# Calculated elastic constant C44, elastic constant C13, lattice parameter a and elastic constant C33 of crystals of space group P3m1 that contain bromine

This page gives calculated elastic constant C44, elastic constant C13, lattice parameter a and elastic constant C33 for 6 crystals of space group P3m1 that contain bromine. The calculations were done in CP2K at the optB88-vdW level.

```
crystal  C44 (GPa)  C13 (GPa)   a (Å)  C33 (GPa)
BaIBr            6      10.43  5.0545       11.8
SrIBr            6       9.38  4.6581       16.9
SnIBr            8      10.89  4.4885       19.9
CdIBr            6      10.61  4.1921       23.1
Ge3I5Br          5       9.39  4.2712       24.1
GeIBr            7      10.82  4.1867       24.4
```

On the whole, the lattice parameter a and the elastic constant C33 move in opposite directions: a larger lattice parameter a tends to come with a lower elastic constant C33. The trend breaks for Ge3I5Br and CdIBr. Ge3I5Br has a lattice parameter a of 4.2712 Å and CdIBr one of 4.1921 Å, yet the elastic constant C33 is 24.1 GPa for Ge3I5Br and 23.1 GPa for CdIBr, so higher for Ge3I5Br. In terms of lattice parameter a, GeIBr sits at the low end with 4.1867 Å and BaIBr at the high end with 5.0545 Å.